Ionisation energy and electron affinity of films with (001) faces that contain silicon from calculation

We calculated the ionisation energy and electron affinity of 8 films with (001) faces that contain silicon with PBE as implemented in the unnamed plane-wave code, and the table that follows reports the values obtained.

```
crystal       crystal structure                    film  ionisation energy (eV)  electron affinity (eV)
SiGeO4(001)                P2_1                   7.1 Å                     8.1                    5.18
SiO2(001)              P4_2/mnm                   4.0 Å                     7.0                    5.05
MgSiO3(001)                C2/m                  16.7 Å                     6.0                    3.35
Si2GeO6(001)                  –  8 Å, Ge at the surface                     6.3                    5.16
Si2SnO6(001)                  –  8 Å, Sn at the surface                     4.7                    4.46
Si(001)                    Ia-3        13.3 Å, H-capped                     4.2                    4.19
SiGeN2O(001)               P2_1                   9.7 Å                     6.4                    3.92
HfSi2O6(001)                  –  8 Å, Hf at the surface                     2.5                    1.54
```

On the whole, the electron affinity is larger where the ionisation energy is higher, even if not every pair of crystals follows this pattern. Not all crystals follow the trend, as MgSiO3(001) and Si(001) show. The ionisation energy is higher for MgSiO3(001) (6.0 eV versus 4.2 eV), but the electron affinity of MgSiO3(001), 3.35 eV, is smaller than that of Si(001), 4.19 eV. Splitting the table into the 3 crystals that contain germanium and the rest, we obtain mean ionisation energy values of 6.9 eV and 4.9 eV, respectively.